**Nitrogen vacancies: defect formation energy and density of states near the Fermi level**

This table holds calculated defect formation energy and density of states near the Fermi level of 10 nitrogen vacancies. Method: PBE, program: VASP 6.6.1.

| crystal | crystal structure | defect | defect formation energy (eV) | DOS within 0.4 eV of the Fermi level (states/eV per atom) |
|---|---|---|---|---|
| ScTaN2 | P6_3/mmc | N vacancy, cell of 31 atoms | 3.96 | 0.168 |
| Zr5HfN6 | P-6m2 | N vacancy (site 2 of 3), cell of 35 atoms | 3.13 | 0.301 |
| In3SbAsN | P3m1 | N vacancy, cell of 23 atoms | −0.92 | 0.292 |
| WMo3N4 | P-6m2 | N vacancy (next to 3 Mo and 3 W), cell of 31 atoms | 1.46 | 0.440 |
| ZrHf2TiN4 | Pmm2 | N vacancy (site 1 of 4), cell of 31 atoms | 3.39 | 0.380 |
| Hf3TiN4 | Pmm2 | N vacancy (next to 5 Hf and 1 Ti), cell of 31 atoms | 3.30 | 0.337 |
| TaWN2 | P3m1 | N vacancy (next to 4 W), +0.8% biaxial strain in the (0001) plane, cell of 31 atoms | 0.45 | 0.420 |
| TiNb2MoN4 | P-6m2 | N vacancy (next to 3 Mo and 3 Nb), cell of 31 atoms | 2.53 | 0.541 |
| TaNbN2 | Pm | N vacancy (site 3 of 6), cell of 23 atoms | 4.45 | 0.250 |
| GaInAsN | P3m1 | N vacancy, cell of 35 atoms | 0.92 | 0.157 |

Sorting by the defect formation energy leaves the density of states near the Fermi level without a clear pattern.